Summary of substitution energy, gap between filled and empty levels, change in volume per atom and distance to the site's neighbours for point defects in crystals that contain carbon

This memo covers 10 point defects in crystals that contain carbon. Their substitution energy, gap between filled and empty levels, change in volume per atom and distance to the site's neighbours were calculated with the unnamed code using r2SCAN, and the results are tabulated below.

| crystal | crystal structure | defect | substitution energy (eV) | gap between filled and empty levels (eV) | change in volume (%) | mean distance to neighbours (Å) |
|---|---|---|---|---|---|---|
| CuCSN | R3m | Br-doped, cell of 32 atoms | 3.36 | 0.0 | 4.27 | 1.78 |
| CN | Pnnm | Se-doped, cell of 64 atoms | 9.21 | 1.6 | 3.54 | 1.92 |
| Y2CN2O2 | P6_3/mmc | Al-doped, cell of 42 atoms | 3.78 | 0.0 | 2.62 | 1.69 |
| Y2CS | R-3m | P-doped, cell of 28 atoms | −2.26 | 0.0 | 2.27 | 2.72 |
| Si2Ge2SnC | P3m1 | Bi-doped, −2% biaxial strain in the (0001) plane, cell of 24 atoms | 2.24 | 0.0 | 1.90 | 2.56 |
| Al4SeC2S | I-4 | Sb-doped, cell of 64 atoms | 3.85 | 0.2 | 0.99 | 2.58 |
| Al2CS | R3m | P-doped, −3.6% biaxial strain in the (0001) plane, cell of 28 atoms | 0.30 | 0.0 | 0.96 | 2.27 |
| HfSiC2 | P3m1 | Al-doped, cell of 72 atoms | 1.04 | 0.0 | 0.38 | 2.09 |
| SiC | P6_3mc | Fe-doped, cell of 48 atoms | 3.83 | 0.9 | 0.17 | 1.90 |
| CsAgC2 | P4_2/mmc | As-doped, cell of 32 atoms | 1.61 | 0.3 | 0.09 | 1.73 |

Crystals whose gap between filled and empty levels is larger mostly show a higher substitution energy as well. Compare As-doped CsAgC2 with Al-doped Y2CN2O2: gap between filled and empty levels 0.3 eV against 0.0 eV, substitution energy 1.61 eV against 3.78 eV. Here the larger gap between filled and empty levels comes with a lower substitution energy, contrary to the tendency.